Listed here are 9 crystals of space group P4/mmm together with their volumes per atom, as calculated in SevenNet at the SevenNet-l3i5 level. The mean atomic mass is not a calculated result but follows directly from the formula.

| crystal | mean atomic mass (u) | volume per atom (Å³) |
|---|---|---|
| Sb | 121.76 | 30.040 |
| CaZr2SnSe6 | 81.51 | 28.965 |
| Sc2V2CuIr | 74.59 | 16.363 |
| TaCrN2 | 65.24 | 9.972 |
| Ba2ScTaO6 | 59.66 | 14.465 |
| SrCrO2 | 42.90 | 14.355 |
| CoNi3Si8 | 38.31 | 13.170 |
| SrFeCO2 | 37.49 | 12.115 |
| BaTiAl2O6 | 33.52 | 10.466 |

- In terms of volume per atom, Sb comes top with 30.040 Å³ and TaCrN2 bottom with 9.972 Å³.
- On the whole, the mean atomic mass tends to be higher where the volume per atom is larger.
- CoNi3Si8 does not follow this pattern: its volume per atom is larger than that of TaCrN2 (13.170 Å³ against 9.972 Å³), yet its mean atomic mass is lower (38.31 u against 65.24 u).
- Averaged over the 4 crystals that contain oxygen, the volume per atom is 12.850 Å³, compared with 19.702 Å³ for the others.